For 11 crystals of space group R-3m, the elastic constant C11, mean nearest-neighbour distance, band gap and elastic constant C33 were calculated with PBE+D3 in CP2K and are given below.

```
crystal   C11 (GPa)  mean nearest-neighbour distance (Å)  band gap (eV)  C33 (GPa)
CsRbCl2          20                                 3.44           4.71         18
InP              99                                 2.41           0.53        139
BP              404                                 1.86           0.83        402
NaAgF2           53                                 2.37           1.44         85
Al2TeSe2        116                                 2.58           0.00         40
Bi2Se3           84                                 2.93           0.20         33
Cd               66                                 3.00           0.00         28
CsRbBr2          17                                 3.60           4.10         15
LiAgF2           78                                 2.04           1.81        235
CsRbH2           19                                 3.08           2.50         18
Sb2Se3           90                                 2.86           0.00         32
```

Across the table, elastic constant C33 and elastic constant C11 largely rise together. The trend does not hold for NaAgF2 compared with Sb2Se3. With an elastic constant C33 of 85 GPa against 32 GPa, NaAgF2 still has the lower elastic constant C11, 53 GPa against 90 GPa. LiAgF2 versus Al2TeSe2 is a further counterexample: the elastic constant C33 is higher for LiAgF2 (235 GPa against 40 GPa), whereas the elastic constant C11 is lower for LiAgF2 (78 GPa against 116 GPa).